The table below gives the calculated formation energy and lattice parameter c of 7 crystals of space group R32 that contain silicon, obtained with PBE in the unnamed plane-wave code. Unlike the other columns, the mean atomic mass comes straight from the formula rather than from the calculations.

```
crystal   mean atomic mass (u)  formation energy (eV/atom)    c (Å)
Sr3MgSi8                    43                     -0.2287  11.1786
Sr3CaSi8                    44                     -0.3553  11.3433
Sr3YSi8                     48                     -0.3441  11.2917
BaSr3Si8                    52                     -0.3678  11.3878
Sr3LaSi8                    52                     -0.3829  11.3491
Sr3EuSi8                    53                     -0.3785  11.3323
Ba3SrSi8                    60                     -0.3722  11.6505
```

The formation energy ranges from -0.3829 eV/atom for Sr3LaSi8 to -0.2287 eV/atom for Sr3MgSi8. On the whole, the mean atomic mass is lower where the formation energy is higher. Compare Ba3SrSi8 and Sr3LaSi8: -0.3722 eV/atom against -0.3829 eV/atom for the formation energy, but 60 u against 52 u for the mean atomic mass, so the mean atomic mass of Ba3SrSi8 is higher despite its higher formation energy.